# Crystals that contain tungsten and their longitudinal speed of sound, Poisson's ratio and bulk modulus

For 10 crystals that contain tungsten, the longitudinal speed of sound, Poisson's ratio and bulk modulus were calculated with PET-OMat-S. The calculations were run in UPET, and the results are collected in the table below.

| crystal | longitudinal speed of sound (km/s) | Poisson's ratio | bulk modulus (GPa) |
|---|---|---|---|
| CoWPb2O6 (Fm-3m) | 4.62 | 0.3453 | 139 |
| CuIrW2 (Pmm2) | 4.74 | 0.3422 | 269 |
| TaCr2WN2 (P4mm) | 6.33 | 0.2927 | 305 |
| IrW (Pmma) | 5.11 | 0.2753 | 314 |
| TaW4Mo3 (Pm) | 5.01 | 0.3423 | 258 |
| Ru2W3Si10 (C2/m) | 6.50 | 0.2400 | 194 |
| WMo6 (Fmmm) | 5.99 | 0.3024 | 253 |
| Nb2W2As3P5 (Cm) | 5.82 | 0.2221 | 139 |
| VWN2 (C2/c) | 7.58 | 0.2242 | 346 |
| WSi3C4 (P-43m) | 7.57 | 0.2868 | 200 |

The longitudinal speed of sound ranges from 4.62 km/s for CoWPb2O6 to 7.58 km/s for VWN2. Where the Poisson's ratio is higher, the longitudinal speed of sound is mostly lower.

The tendency does not hold for WSi3C4 and Nb2W2As3P5. Of the two, WSi3C4 has the higher Poisson's ratio, at 0.2868 compared with 0.2221. Its longitudinal speed of sound, however, is higher: 7.57 km/s compared with 5.82 km/s. Nb2W2As3P5 and VWN2 have nearly the same Poisson's ratio, at 0.2221 and 0.2242. Their longitudinal speeds of sound, however, differ clearly: 5.82 km/s and 7.58 km/s.